The table below lists the volume per atom, bulk modulus and shear modulus of 6 crystals of space group Imm2, calculated with PBE in GPAW.

```json
[
  {"crystal": "TaNbN2", "volume per atom (Å³)": 10.909, "bulk modulus (GPa)": 326.42, "shear modulus (GPa)": 245.3},
  {"crystal": "B3SbAs2", "volume per atom (Å³)": 15.296, "bulk modulus (GPa)": 118.84, "shear modulus (GPa)": 108.7},
  {"crystal": "NaCdAu2Ge2", "volume per atom (Å³)": 20.942, "bulk modulus (GPa)": 48.36, "shear modulus (GPa)": 15.6},
  {"crystal": "In2BAsP2", "volume per atom (Å³)": 21.516, "bulk modulus (GPa)": 72.94, "shear modulus (GPa)": 43.3},
  {"crystal": "Al3As2P", "volume per atom (Å³)": 22.652, "bulk modulus (GPa)": 72.23, "shear modulus (GPa)": 41.9},
  {"crystal": "AlGaInSb3", "volume per atom (Å³)": 31.906, "bulk modulus (GPa)": 42.80, "shear modulus (GPa)": 25.0}
]
```

As a rule, the larger the volume per atom, the lower the bulk modulus, though not without exceptions. Not every pair follows this. For In2BAsP2 and NaCdAu2Ge2 the volume per atom is 21.516 Å³ and 20.942 Å³, and the bulk modulus is 72.94 GPa and 48.36 GPa, so In2BAsP2 has the larger volume per atom but the higher bulk modulus. Among these crystals, TaNbN2 has the smallest volume per atom (10.909 Å³) and AlGaInSb3 the largest (31.906 Å³). Not all of these crystals may be possible to make, and calculations of this kind cannot decide that. Some exist only on paper.